This table holds 7 crystals that contain ruthenium. The density and elastic constant C12 shown for each were calculated with PET-OMat-S in UPET 0.3.1.

```
crystal       structure  density (g/cm³)  C12 (GPa)
CoIrRu             P3m1             14.8        144
Ru3Mo        Cu3Au type             11.6        227
Co8NiRu            P3m1              9.3        128
CeFeRuP2          I-4m2              7.7        111
SrCaRu2O6         Fm-3m              5.8        110
CdRuP2              R3m              5.4        106
Al2Ru      antifluorite              5.1        104
```

No crystal in the table has a density above that of CoIrRu (14.8 g/cm³) or below that of Al2Ru (5.1 g/cm³). On the whole, density rises with elastic constant C12 in this table, though not in every case. There are exceptions, such as Ru3Mo and CoIrRu: Ru3Mo has the higher elastic constant C12 (227 GPa against 144 GPa), yet its density is lower (11.6 g/cm³ against 14.8 g/cm³).